Crystals that contain phosphorus compared by elastic constant C12, estimated Vickers hardness, elastic constant C11 and minimum direct gap

I run vdW-DF-C09 calculations in SIESTA for 7 crystals that contain phosphorus, and the table shows the resulting elastic constant C12, estimated Vickers hardness, elastic constant C11 and minimum direct gap.

| crystal | C12 (GPa) | estimated Vickers hardness (GPa) | C11 (GPa) | minimum direct gap (eV) |
|---|---|---|---|---|
| InBSbP (R3m) | 39.0 | 7 | 136 | 0.691 |
| InP (wurtzite) | 48.1 | 4 | 107 | 0.559 |
| GaBP2 (P3m1) | 49.1 | 12 | 208 | 0.987 |
| GaBP2 (R3m) | 50.7 | 12 | 209 | 1.198 |
| GaP (wurtzite) | 51.4 | 7 | 154 | 1.270 |
| AlP (wurtzite) | 58.1 | 6 | 145 | 2.387 |
| BP (wurtzite) | 63.6 | 24 | 396 | 2.745 |

Crystals with a higher estimated Vickers hardness mostly have a higher elastic constant C11 as well, though not without exception. Against this tendency, InBSbP has a higher estimated Vickers hardness than AlP (7 GPa against 6 GPa) and yet a lower elastic constant C11 (136 GPa against 145 GPa). The estimated Vickers hardness ranges from 4 GPa for InP up to 24 GPa for BP. The series BP 24 GPa, AlP 6 GPa, GaP 7 GPa, InP 4 GPa changes one element down a group, yet the estimated Vickers hardness goes up at some steps and down at others.